Each row below is one of 9 films that contain niobium, with its work function and surface energy as calculated by Quantum ESPRESSO using PBEsol.

| crystal | crystal structure | film | work function (eV) | surface energy (J/m²) |
|---|---|---|---|---|
| ZrNb3(010) | Cmmm | 9.6 Å | 4.412 | 1.97 |
| Ta2NbSi3Ge3(001) | C2 | 6.7 Å | 4.330 | 2.32 |
| TaNb3(110) | Fm-3m | 11.6 Å | 4.684 | 2.39 |
| Ta2NbSi6(001) | C222 | 6.6 Å | 4.247 | 2.63 |
| TaNb3N4(100) | Imm2 | 7.4 Å | 4.054 | 2.94 |
| NbIrSi(010) | Pnma | 7.6 Å | 4.788 | 3.15 |
| ZrNbCN(11-20) | P3m1 | 6.2 Å | 3.640 | 3.18 |
| TaNbN2(100) | Imm2 | 5.9 Å | 4.256 | 3.27 |
| NbW3(010) | Cmmm | 9.0 Å | 4.764 | 3.28 |

If you compare work function with surface energy row by row, no consistent trend shows up. If you sort by work function, NbIrSi(010) comes out on top with 4.788 eV, while ZrNbCN(11-20) sits at the bottom with 3.640 eV.